Below are maximum atomic spin moment and density of states near the Fermi level of 6 crystals that contain oxygen. All values were calculated in VASP with vdW-DF-cx. The crystal structures had been relaxed with PBEsol before these calculations.

```
crystal            max. spin moment of an atom (μB)  DOS within 0.2 eV of the Fermi level (states/eV per atom)
CrPbO4 (Cmmm)                                 2.019                                                       0.41
HfVO4 (R-3m)                                  1.076                                                       0.50
VO2 (rutile)                                  1.011                                                       0.51
SrCaRu2O6 (Fm-3m)                             1.058                                                       0.53
SrRu2PbO6 (Fm-3m)                             1.086                                                       0.53
BaSrRu2O6 (Fm-3m)                             0.952                                                       0.59
```

Where the density of states near the Fermi level is higher, the maximum atomic spin moment is mostly smaller. SrRu2PbO6 is an exception: its density of states near the Fermi level is higher than that of VO2 (0.53 states/eV per atom against 0.51 states/eV per atom), yet its maximum atomic spin moment is larger (1.086 μB against 1.011 μB). At 0.59 states/eV per atom, the density of states near the Fermi level of BaSrRu2O6 is the highest density of states near the Fermi level in the table. At 0.41 states/eV per atom, that of CrPbO4 is the lowest density of states near the Fermi level.